Computed values of volume per atom and formation energy for crystals that contain tin

For 19 crystals that contain tin, the volume per atom and formation energy were calculated with PBE+D3(BJ), using VASP, and are given below.

```
crystal       structure  volume per atom (Å³)  formation energy (eV/atom)
ZnCd2SnO4            Pm                 15.08                     −1.1384
Hf2MoSnS8          P3m1                 20.53                     −1.1018
CaHg2SnO5          P3m1                 13.61                     −1.0840
ZrHf2SnSe8         P2/m                 24.73                     −1.0620
ZrTiSn2S8          P2/m                 21.37                     −0.9528
HfSn3SeS7          P3m1                 22.67                     −0.7933
ZrTiSn2Se8         P2/m                 24.30                     −0.7317
SnSeS              C2/m                 24.06                     −0.4409
WSnSeS3            P3m1                 20.13                     −0.4197
Sn2Se3S              Pm                 24.81                     −0.4021
CdSnS2              R3m                 26.87                     −0.3925
Sn4TeSe6S            Pm                 26.08                     −0.3334
GeSnSe4            P2/m                 23.81                     −0.2422
Re2Sn2SeS7         P3m1                 19.98                     −0.2306
GeSnBi3SbTe8         Cm                 32.09                     −0.1944
GeSnTeSe3          P3m1                 25.22                     −0.1906
SnBi2S6              R3                 25.26                     −0.1897
SnSe2              Pa-3                 24.98                     −0.1686
NaSn2            I4/mmm                 26.52                     −0.1621
```

Crystals with a higher formation energy mostly had a larger volume per atom as well. The tendency did not hold for Re2Sn2SeS7 and ZrHf2SnSe8. Re2Sn2SeS7 had a formation energy of −0.2306 eV/atom and a volume per atom of 19.98 Å³, while ZrHf2SnSe8 had −1.0620 eV/atom and 24.73 Å³, so the higher formation energy came with the smaller volume per atom. In the comparison of SnSe2 with CdSnS2, the tendency was broken as well. The formation energy of SnSe2 was higher than that of CdSnS2 (−0.1686 eV/atom against −0.3925 eV/atom), but its volume per atom was smaller (24.98 Å³ against 26.87 Å³). No crystal in the table had a formation energy above that of NaSn2, which was −0.1621 eV/atom, or below that of ZnCd2SnO4, which was −1.1384 eV/atom.